## Calculated mean nearest-neighbour distances of crystals that contain germanium

Unnamed-code calculations with PBEsol provided the mean nearest-neighbour distances of the 11 crystals that contain germanium in the table. The mean atomic mass is determined by the formula and requires no calculation.

```json
[
  {"crystal": "Si7Ge", "structure": "R3", "mean atomic mass (u)": 34, "mean nearest-neighbour distance (Å)": 2.35},
  {"crystal": "Ca3GeO", "structure": "Pm-3m", "mean atomic mass (u)": 42, "mean nearest-neighbour distance (Å)": 2.53},
  {"crystal": "Si3GeSn", "structure": "R3m", "mean atomic mass (u)": 55, "mean nearest-neighbour distance (Å)": 2.43},
  {"crystal": "TiVGe", "structure": "I4/mmm", "mean atomic mass (u)": 57, "mean nearest-neighbour distance (Å)": 2.56},
  {"crystal": "Si3Ge2Sn", "structure": "Cm", "mean atomic mass (u)": 58, "mean nearest-neighbour distance (Å)": 2.41},
  {"crystal": "Nb2MnGe", "structure": "Ama2", "mean atomic mass (u)": 78, "mean nearest-neighbour distance (Å)": 2.50},
  {"crystal": "Si3Ge2Sn5", "structure": "R3m", "mean atomic mass (u)": 82, "mean nearest-neighbour distance (Å)": 2.56},
  {"crystal": "Ta2W3Si8Ge2", "structure": "Fmm2", "mean atomic mass (u)": 86, "mean nearest-neighbour distance (Å)": 2.64},
  {"crystal": "NiPt3Si4Ge4", "structure": "P4/mmm", "mean atomic mass (u)": 87, "mean nearest-neighbour distance (Å)": 2.48},
  {"crystal": "SiGe2Sn5", "structure": "R3m", "mean atomic mass (u)": 96, "mean nearest-neighbour distance (Å)": 2.65},
  {"crystal": "GePbAsP", "structure": "Cm", "mean atomic mass (u)": 96, "mean nearest-neighbour distance (Å)": 2.57}
]
```

Crystals with a larger mean nearest-neighbour distance generally have a higher mean atomic mass as well. TiVGe and NiPt3Si4Ge4 are one exception. TiVGe has the larger mean nearest-neighbour distance of the two, 2.56 Å compared with 2.48 Å, while its mean atomic mass, 57 u, is lower than that of NiPt3Si4Ge4, 87 u. Another exception concerns Ca3GeO and Si3Ge2Sn. The mean nearest-neighbour distance of Ca3GeO, 2.53 Å, is larger than that of Si3Ge2Sn, 2.41 Å, yet the mean atomic mass of Ca3GeO, 42 u, is lower than that of Si3Ge2Sn, 58 u. Although their mean nearest-neighbour distance is almost equal, 2.56 Å for TiVGe and 2.57 Å for GePbAsP, the two differ clearly in mean atomic mass: 57 u against 96 u.